We ran PBEsol calculations in VASP for 13 crystals that contain calcium, and the table shows the resulting mean nearest-neighbour distance and transverse speed of sound.

\begin{tabular}{lrrr}
\hline
crystal & structure & mean nearest-neighbour distance (Å) & transverse speed of sound (km/s) \\
\hline
CaHgF4 & P4/nmm & 2.37 & 2.1 \\
Ca3MgGe2 & Pn-3m & 3.02 & 2.6 \\
Ca2AsCl & R-3m & 2.91 & 2.6 \\
CaNi2 & cubic Laves & 2.64 & 2.8 \\
BaCaS2 & P4/mmm & 3.02 & 2.9 \\
SrCa2BiN & P4/mmm & 2.67 & 2.9 \\
CaMg2BiN & P4/mmm & 2.44 & 3.1 \\
Ca2SeS & P4/mmm & 2.88 & 3.4 \\
Ca3BPO3 & P6\_3/mmc & 1.95 & 4.1 \\
BaCaZr2O6 & Fm-3m & 2.25 & 4.2 \\
CaMgFeH6 & F-43m & 1.75 & 4.2 \\
SrCaTi2O6 & P4/mmm & 2.09 & 5.0 \\
CaMgO2 & P4/mmm & 2.27 & 5.2 \\
\hline
\end{tabular}

Looking at transverse speed of sound and mean nearest-neighbour distance side by side, most crystals with a higher transverse speed of sound show a smaller mean nearest-neighbour distance. An example that goes the other way: the transverse speed of sound of BaCaS2 (2.9 km/s) is higher than that of CaHgF4 (2.1 km/s), and still BaCaS2 has a larger mean nearest-neighbour distance, 3.02 Å compared with 2.37 Å. Averaged over the 4 crystals that contain oxygen, the transverse speed of sound is 4.6 km/s. For the remaining crystals it is 3.0 km/s.